Calculations with MACE-MPA-0 in MACE supplied the formation energy, volume per atom and Debye temperature of the 20 crystals of three elements shown in the table.

| crystal | structure | formation energy (eV/atom) | volume per atom (Å³) | elastic Debye temperature (K) |
|---|---|---|---|---|
| MgCd3Cu8 | P-4m2 | -0.0394 | 14.8 | 284 |
| MnCoPd2 | Pmmm | -0.0690 | 14.3 | 374 |
| Sc3GaN4 | C2/m | -1.4484 | 11.0 | 738 |
| TaAlIr2 | P4/mmm | -0.8155 | 14.9 | 371 |
| Mn2Co3Ni3 | P-4m2 | -0.0439 | 11.4 | 506 |
| WMo2N3 | Cmc2_1 | -0.3288 | 9.9 | 669 |
| Cr3FeS8 | R-3 | -0.4584 | 15.0 | 542 |
| W3Mo2Si10 | Fmmm | -0.4222 | 13.5 | 659 |
| Na2Sn5Bi | I4/mmm | -0.1173 | 27.2 | 156 |
| Pb3Te2S | I4/mmm | -0.4273 | 32.8 | 166 |
| CoNi6Pt | Pmm2 | -0.0132 | 11.6 | 413 |
| Ru2MoSi6 | I4/mmm | -0.3199 | 13.2 | 508 |
| LaSn2Pb | P4/mmm | -0.5319 | 28.7 | 177 |
| TaVSi2 | R-3m | -0.0718 | 15.1 | 383 |
| ZrMoN2 | P-3m1 | -0.7445 | 11.4 | 555 |
| Co2Ni2Rh | Immm | 0.0385 | 11.8 | 479 |
| Al2PN | P3m1 | -0.7997 | 15.2 | 602 |
| SrSiO3 | cubic perovskite | -2.8733 | 10.1 | 793 |
| Cu3Ag3Pt | Cmcm | -0.0216 | 15.1 | 238 |
| VWAs2 | P-3m1 | -0.1645 | 15.5 | 452 |

The Debye temperature is highest for SrSiO3, with 793 K, and lowest for Na2Sn5Bi, with 156 K. Crystals with a higher Debye temperature generally have a smaller volume per atom. Al2PN has a higher Debye temperature than CoNi6Pt (602 K against 413 K), yet its volume per atom is larger, at 15.2 Å³ against 11.6 Å³. Likewise, VWAs2 and MgCd3Cu8 do not follow the pattern. With 452 K, VWAs2 has the higher Debye temperature of the two, compared with 284 K for MgCd3Cu8, yet the volume per atom of VWAs2 (15.5 Å³) is larger than that of MgCd3Cu8 (14.8 Å³).